I ran PBEsol calculations in VASP for 7 crystals of four elements, and the table gives the resulting maximum atomic spin moment and density of states near the Fermi level. Before these calculations, the structures were relaxed with a different method, PBE. Note that the mean atomic mass column comes from the chemical formula, not from the calculations.

| crystal | max. spin moment of an atom (μB) | mean atomic mass (u) | DOS within 0.2 eV of the Fermi level (states/eV per atom) |
|---|---|---|---|
| K2FeCuF6 (P4/mmm) | 3.96 | 31 | 0.355 |
| LaFeSO2 (P4/mmm) | 2.82 | 52 | 0.572 |
| BaHfFe2O6 (P4/mmm) | 2.44 | 52 | 0.587 |
| Ta2CrRuN4 (P3m1) | 1.81 | 71 | 0.437 |
| Mn2GaTlCo4 (R-3m) | 2.88 | 77 | 0.786 |
| Co2Pd4SiGe2 (Pm) | 1.09 | 80 | 0.610 |
| TaV2MoSe6 (R3) | 1.59 | 85 | 0.635 |

Crystals with a higher mean atomic mass tend to have a higher density of states near the Fermi level as well, although the trend is not strict. One departure from the trend: Ta2CrRuN4 has a higher mean atomic mass than BaHfFe2O6 (71 u versus 52 u), while its density of states near the Fermi level is lower (0.437 states/eV per atom versus 0.587 states/eV per atom). The highest density of states near the Fermi level in the table belongs to Mn2GaTlCo4 (0.786 states/eV per atom), and the lowest to K2FeCuF6 (0.355 states/eV per atom).